The following values of density and mean nearest-neighbour distance were computed for 19 crystals of space group Imm2. All calculations were performed with r2SCAN in the unnamed plane-wave code.

| crystal | density (g/cm³) | mean nearest-neighbour distance (Å) |
|---|---|---|
| InFe6Pb5 | 10.18 | 2.7323 |
| Zr3Hf3N8 | 8.15 | 2.1209 |
| NbIrRu2O8 | 7.83 | 1.9689 |
| LuYGa2O6 | 7.59 | 2.0076 |
| HfNb3O8 | 6.73 | 2.0068 |
| MgSn2Pb2Se5 | 6.58 | 2.9091 |
| MgCdHg3Te5 | 6.51 | 2.8285 |
| ZrV2CN2 | 6.40 | 2.0640 |
| MgCdHg3S5 | 5.93 | 2.5256 |
| ZnHgSnTe3 | 5.89 | 2.8017 |
| In3Sb2As | 5.58 | 2.7152 |
| SnGeSiC | 5.36 | 2.0012 |
| Si4Ge4PbC | 5.02 | 2.3133 |
| Cu2GeS3 | 4.47 | 2.2471 |
| BaSrCa2Sb2O | 4.47 | 2.8001 |
| Zn2CdS3 | 4.40 | 2.3654 |
| AlGa2SbP2 | 4.21 | 2.4319 |
| TbYAl8 | 4.09 | 2.7715 |
| ScGa2InS6 | 3.79 | 2.4022 |

The density and the mean nearest-neighbour distance appear to vary independently of each other in this set. A mean density of 4.65 g/cm³ is obtained for the 4 crystals that contain sulfur, and one of 6.31 g/cm³ for the rest.